Crystals with the half-Heusler structure: refractive index and Poisson's ratio

This table holds calculated refractive index and Poisson's ratio for 11 crystals with the half-Heusler structure. The method is PBEsol, the program Quantum ESPRESSO 7.5.

| crystal | long-wavelength refractive index | Poisson's ratio |
|---|---|---|
| RbKTe | 1.880 | 0.307 |
| TaIrGe | 4.292 | 0.334 |
| NaSrSb | 2.605 | 0.267 |
| TaRuP | 4.361 | 0.355 |
| HfNF | 2.437 | 0.323 |
| TaIrSi | 4.228 | 0.328 |
| NaSrP | 2.471 | 0.264 |
| HfPdSi | 4.174 | 0.321 |
| HfPdGe | 4.305 | 0.324 |
| LiMgP | 2.655 | 0.192 |
| ZrPtGe | 4.158 | 0.319 |

Of all entries, TaRuP has the highest Poisson's ratio (0.355) and LiMgP the lowest (0.192). In most cases, the crystals with the higher Poisson's ratio also have the higher refractive index.

One exception is RbKTe. Its Poisson's ratio is higher than that of LiMgP, 0.307 against 0.192, but its refractive index is lower, 1.880 against 2.655. The mean Poisson's ratio is 0.339 among the 3 crystals that contain tantalum and 0.290 among the rest. The Poisson's ratio hardly differs between HfNF (0.323) and ZrPtGe (0.319), while the refractive index does (2.437 against 4.158).